**Computed density, lattice parameter a and lattice parameter b of crystals of space group Cmme**

We calculate the density, lattice parameter a and lattice parameter b of 14 crystals of space group Cmme with EAM, using LAMMPS 22 Jul 2025, and collect the results in the table below. We compute the mean atomic mass from the formula rather than from the simulations.

| crystal | density (g/cm³) | a (Å) | b (Å) | mean atomic mass (u) |
|---|---|---|---|---|
| Fe2Ni | 8.27 | 2.9545 | 3.91 | 56.8 |
| FeCo | 8.38 | 2.8258 | 4.01 | 57.4 |
| CoCu | 8.65 | 2.7047 | 4.16 | 61.2 |
| FeMo | 9.09 | 3.0910 | 4.30 | 75.9 |
| WMo3 | 12.47 | 3.1554 | 4.46 | 117.9 |
| WMo | 14.72 | 3.1603 | 4.47 | 139.9 |
| W2Mo | 16.24 | 3.1619 | 4.47 | 154.5 |
| TaWMo4 | 12.94 | 3.1737 | 4.49 | 124.8 |
| TaW | 18.02 | 3.2112 | 4.56 | 182.4 |
| TiMo | 7.22 | 3.1704 | 4.57 | 71.9 |
| AgMo | 10.09 | 3.1503 | 4.58 | 101.9 |
| TiW | 11.51 | 3.1695 | 4.58 | 115.9 |
| AgW | 14.22 | 3.1565 | 4.58 | 145.9 |
| AuPt | 19.79 | 2.8374 | 4.78 | 196.0 |

The table shows a tendency for the density to increase with the mean atomic mass. A comparison of TiMo and FeCo runs against this tendency. TiMo has the higher mean atomic mass of the two (71.9 u against 57.4 u), while its density (7.22 g/cm³) is lower than that of FeCo (8.38 g/cm³).

Here the heavier atoms of TiMo do not make it denser than FeCo. They occupy 16.5 Å³ each against 11.4 Å³, and with density defined as mean atomic mass over volume per atom, this explains why TiMo is less dense. The density spans from 7.22 g/cm³ for TiMo to 19.79 g/cm³ for AuPt. For the 3 crystals that contain iron, the mean density is 8.58 g/cm³, compared with 13.26 g/cm³ for the rest.